**Distance to the site's neighbours, change in volume per atom and maximum gap near the Fermi level of bromine-doped crystals**

Calculated values of distance to the site's neighbours, change in volume per atom and maximum gap near the Fermi level for 19 bromine-doped crystals follow. Method: PBEsol. Program: unnamed code.

\begin{tabular}{lrrrrr}
\hline
crystal & crystal structure & defect & mean distance to neighbours (Å) & change in volume (\%) & max. gap near the Fermi level (eV) \\
\hline
ZnCd3HgSe5 & Cm & Br-doped, cell of 40 atoms & 2.878 & 1.65 & 0.201 \\
Ag2GeS3 & Cmc2\_1 & Br-doped, cell of 48 atoms & 2.532 & 1.44 & 0.232 \\
InAgS2 & Pna2\_1 & Br-doped, cell of 32 atoms & 2.852 & 2.54 & 0.321 \\
GaAs & wurtzite & Br-doped, cell of 48 atoms & 2.766 & 1.87 & 0.348 \\
Cd8Se3S5 & P3m1 & Br-doped, cell of 48 atoms & 2.860 & 1.66 & 0.518 \\
AlCuSe2 & I-42d & Br-doped, cell of 32 atoms & 3.147 & 1.52 & 0.594 \\
AlGaCu2S4 & I-42m & Br-doped, cell of 32 atoms & 2.653 & 2.94 & 0.617 \\
Mg2Cd3Te3Se2 & Cm & Br-doped, cell of 30 atoms & 2.874 & 0.45 & 0.975 \\
AlAs & zinc blende & Br-doped, cell of 54 atoms & 2.732 & 0.44 & 1.360 \\
MgCdSeS & Pmm2 & Br-doped, cell of 32 atoms & 2.811 & 1.78 & 1.472 \\
Rb3Cr2Cl9 & P6\_3/mmc & Br-doped, cell of 28 atoms & 2.563 & 0.96 & 1.474 \\
Mg2SeS & C2/m & Br-doped, −2.4\% biaxial strain in the (11-20) plane, cell of 36 atoms & 2.789 & 1.52 & 1.692 \\
BeTe & zinc blende & Br-doped, cell of 54 atoms & 2.504 & -0.42 & 1.711 \\
ZnS & zinc blende & Br-doped, cell of 32 atoms & 2.633 & 3.17 & 1.946 \\
C & diamond & Br-doped, cell of 54 atoms & 1.943 & 5.03 & 1.952 \\
TiO2 & I4\_1/amd & Br-doped, cell of 30 atoms & 2.461 & 4.02 & 2.052 \\
MgS & P6\_3mc & Br-doped, cell of 48 atoms & 2.733 & 1.67 & 2.910 \\
SiO2 & I-42d & Br-doped, cell of 24 atoms & 2.410 & 7.61 & 3.188 \\
AlN & wurtzite & Br-doped, cell of 72 atoms & 2.454 & 2.80 & 3.698 \\
\hline
\end{tabular}

The largest distance to the site's neighbours belongs to Br-doped AlCuSe2 (3.147 Å), the smallest distance to the site's neighbours to Br-doped C (1.943 Å). Maximum gap near the Fermi level and distance to the site's neighbours tend to run opposite ways: a larger maximum gap near the Fermi level mostly means a smaller distance to the site's neighbours. Br-doped MgCdSeS and Br-doped Ag2GeS3 run against the tendency. Br-doped MgCdSeS has the larger maximum gap near the Fermi level, 1.472 eV against 0.232 eV, yet the larger distance to the site's neighbours, 2.811 Å against 2.532 Å. Another exception concerns Br-doped Mg2Cd3Te3Se2, whose maximum gap near the Fermi level of 0.975 eV is larger than the 0.348 eV of Br-doped GaAs, but whose distance to the site's neighbours of 2.874 Å is larger than the 2.766 Å of Br-doped GaAs. Averaged over the 6 crystals that contain selenium, the distance to the site's neighbours is 2.893 Å. Over the others it is 2.557 Å. Br-doped ZnS and Br-doped C are close in maximum gap near the Fermi level, at 1.946 eV and 1.952 eV, yet far apart in distance to the site's neighbours, at 2.633 Å and 1.943 Å.